The table below lists the maximum zone-centre phonon frequency without LO shift and minimum optical phonon frequency of 9 crystals that contain zinc, as calculated with SevenNet-0 in SevenNet 0.13.0. It should be kept in mind that the mean atomic mass depends only on the formula and is not a computed result.

```
crystal    structure  max. phonon at Γ, no LO shift (cm⁻¹)  min. optical phonon at Γ (cm⁻¹)  mean atomic mass (u)
NaZnHBr2        Pmmm                                1665.5                           -60.98                  49.8
MnZnSb2O7         C2                                 810.4                            75.92                  43.3
MgZnSiO4        Imma                                 802.7                           105.92                  26.0
Y4ZnN4O        P-43m                                 608.7                          -195.49                  49.3
Zn2CdCuO4         Pm                                 499.1                            57.06                  46.3
ZnF2          rutile                                 475.7                            65.62                  34.5
ZnSn5O6        P-3m1                                 390.2                          -168.50                  62.9
NaYZn6P5        I4mm                                 314.8                           -56.44                  50.7
Zn4CuRu       P6/mmm                                 219.9                           -48.49                  71.0
```

The highest minimum optical phonon frequency in the table is found for MgZnSiO4, at 105.92 cm⁻¹, and the lowest minimum optical phonon frequency for Y4ZnN4O, at -195.49 cm⁻¹. A tendency can be seen in the table: where the mean atomic mass is higher, the minimum optical phonon frequency is usually lower. An exception to this is found in Zn4CuRu and Y4ZnN4O. The mean atomic mass of Zn4CuRu is higher (71.0 u against 49.3 u), yet its minimum optical phonon frequency is higher, at -48.49 cm⁻¹ compared with -195.49 cm⁻¹. Although the mean atomic mass is almost equal for NaZnHBr2 (49.8 u) and Y4ZnN4O (49.3 u), a clear difference in minimum optical phonon frequency is found, -60.98 cm⁻¹ compared with -195.49 cm⁻¹.

Imaginary phonon frequencies are listed in the table as negative numbers. Where one appears, the structure cannot be regarded as stable in the form considered.